### Computed band gaps across crystals of space group Pmm2 that contain oxygen

Using Quantum ESPRESSO with LDA, we obtained the band gaps of 7 crystals of space group Pmm2 that contain oxygen, listed below. The mean atomic mass is set by the formula, not by the calculations.

| crystal | mean atomic mass (u) | band gap (eV) |
|---|---|---|
| LiInTeO | 66 | 0.00 |
| BaZrSnPbO6 | 65 | 3.21 |
| ZrTi2Pb3O9 | 64 | 1.97 |
| Hf3TiO8 | 59 | 2.71 |
| Zr2HfTiO8 | 45 | 2.73 |
| NaLaTi2O6 | 35 | 1.96 |
| LiLaTi2O6 | 34 | 2.01 |

Here the band gap and the mean atomic mass appear largely unrelated. The mean band gap comes to 2.64 eV across the 3 crystals that contain zirconium, and to 1.67 eV across the others. At the two ends of the band gap range sit BaZrSnPbO6, with 3.21 eV, and LiInTeO, with 0.00 eV.

The band gaps here, from LDA, are likely smaller than measured values.